The following mean nearest-neighbour distance, elastic constant C33 and Drude plasma energy of 6 crystals that contain platinum were calculated with Quantum ESPRESSO at the PBEsol level.

| crystal | structure | mean nearest-neighbour distance (Å) | C33 (GPa) | Drude plasma energy (eV) |
|---|---|---|---|---|
| Al2PtRh | P4/mmm | 2.6050 | 328.58 | 6.32 |
| PdPtGe | I-4m2 | 2.5141 | 200.99 | 6.78 |
| LiPt | WC type | 2.6221 | 172.05 | 6.85 |
| ScPt | CsCl type | 2.8211 | 232.45 | 7.34 |
| ZnPt | P4/mmm | 2.6486 | 243.11 | 7.48 |
| PdPt | P4/mmm | 2.7509 | 310.47 | 7.78 |

The elastic constant C33 of Al2PtRh, 328.58 GPa, is the highest elastic constant C33 listed, while that of LiPt, 172.05 GPa, is the lowest elastic constant C33. Knowing the elastic constant C33 of a crystal here says little about its mean nearest-neighbour distance.